Computed distance to the site's neighbours and substitution energy for a set of indium-doped crystals

Below are 18 indium-doped crystals. For each one, SevenNet calculations at the SevenNet-l3i5+D3(BJ) level give the distance to the site's neighbours and substitution energy shown.

| crystal | crystal structure | defect | mean distance to neighbours (Å) | substitution energy (eV) |
|---|---|---|---|---|
| CdPbI4 | R-3m | In-doped, cell of 24 atoms | 3.05 | 0.4 |
| HgCdTe2 | R3m | In-doped, cell of 28 atoms | 2.83 | -0.3 |
| Hf2TeSeS2 | Pm | In-doped, cell of 24 atoms | 2.79 | 2.9 |
| SnSe2 | CdI2 type | In-doped, cell of 27 atoms | 2.76 | 0.1 |
| Cd3Hg3Te4Se2 | P3m1 | In-doped, cell of 36 atoms | 2.74 | 0.2 |
| Al2Ru | Fddd | In-doped, cell of 48 atoms | 2.71 | 1.6 |
| CdCu2SiSe4 | I-4 | In-doped, cell of 32 atoms | 2.63 | 0.2 |
| GaAs | zinc blende | In-doped, cell of 54 atoms | 2.60 | 0.4 |
| HfTiS4 | P3m1 | In-doped, cell of 24 atoms | 2.59 | 3.0 |
| HfSiO4 | I4_1/amd | In-doped, cell of 36 atoms | 2.27 | 8.3 |
| ScAlO3 | R32 | In-doped, cell of 40 atoms | 2.17 | 3.8 |
| ZrHfO4 | P-4m2 | In-doped, cell of 24 atoms | 2.16 | 7.6 |
| Si3Ge2SnN8 | C2 | In-doped, cell of 28 atoms | 2.10 | 4.5 |
| MgZn3O4 | I-42m | In-doped, cell of 32 atoms | 2.09 | 0.6 |
| MgZnO2 | Cm | In-doped, cell of 36 atoms | 2.09 | 0.6 |
| Si3Ge3N8 | Pm | In-doped, cell of 28 atoms | 2.05 | 5.3 |
| Si5GeN8 | Pm | In-doped, cell of 28 atoms | 2.02 | 6.3 |
| ZrHfGe2O8 | I-4m2 | In-doped, cell of 36 atoms | 1.99 | 3.8 |

As the distance to the site's neighbours rises, the substitution energy tends to fall. Compare In-doped HfSiO4 and In-doped ZrHfGe2O8: the distance to the site's neighbours is 2.27 Å for In-doped HfSiO4 and 1.99 Å for In-doped ZrHfGe2O8, while the substitution energy is 8.3 eV and 3.8 eV. So In-doped HfSiO4 has the larger distance to the site's neighbours but a higher substitution energy.

Compare In-doped MgZn3O4 with In-doped Si3Ge3N8. Their distances to the site's neighbours almost match, at 2.09 Å and 2.05 Å, while their substitution energies differ clearly, at 0.6 eV and 5.3 eV. In-doped CdPbI4 has the largest distance to the site's neighbours in the table, 3.05 Å, and In-doped ZrHfGe2O8 has the smallest, 1.99 Å.